Calculations with LDA, run in VASP, provide the mean nearest-neighbour distance, formation energy and density of the 15 crystals that contain lanthanum listed below. The mean atomic mass is not a result of the calculations but follows directly from the chemical formula.

| crystal | mean atomic mass (u) | mean nearest-neighbour distance (Å) | formation energy (eV/atom) | density (g/cm³) |
|---|---|---|---|---|
| LaIr3 (R-3m) | 178.9 | 2.7280 | -0.4994 | 16.56 |
| La2CoAuSb4 (P-4m2) | 127.6 | 2.9134 | -0.6820 | 8.83 |
| LaPtSi (I4_1md) | 120.7 | 2.6547 | -1.1480 | 9.43 |
| LaPd2Sb2 (P4/nmm) | 119.1 | 2.7580 | -0.9110 | 9.04 |
| La3Sc (Cu3Au type) | 115.4 | 3.4857 | 0.0287 | 6.40 |
| LaY3 (Cu3Au type) | 101.4 | 3.5040 | 0.0254 | 5.54 |
| LaEuGe4 (P6/mmm) | 96.9 | 2.7359 | -0.6645 | 7.33 |
| LaAgSeO (P3m1) | 85.4 | 2.3983 | -1.7767 | 6.38 |
| LaAlGe (I4_1md) | 79.5 | 2.7047 | -0.7513 | 5.92 |
| LaAgSO (P3m1) | 73.7 | 2.3746 | -1.9066 | 5.87 |
| LaAlSi (I4_1md) | 64.7 | 2.6866 | -0.7040 | 4.92 |
| LaAl2BiO6 (P4_2/mcm) | 49.8 | 2.0001 | -3.1446 | 7.89 |
| LaSi6 (Cmcm) | 43.9 | 2.4588 | -0.2004 | 4.04 |
| LaFe4P12 (Im-3) | 43.2 | 2.2562 | -0.8191 | 5.31 |
| LiLaP2O7 (I-4m2) | 29.1 | 1.7834 | -2.5722 | 4.73 |

As a rule, those crystals whose formation energy is higher also have a mean nearest-neighbour distance that is larger. Not every pair follows the trend. LaSi6, whose formation energy is higher than that of LaPd2Sb2 (-0.2004 eV/atom versus -0.9110 eV/atom), has a mean nearest-neighbour distance of 2.4588 Å, which is smaller than the 2.7580 Å found for LaPd2Sb2.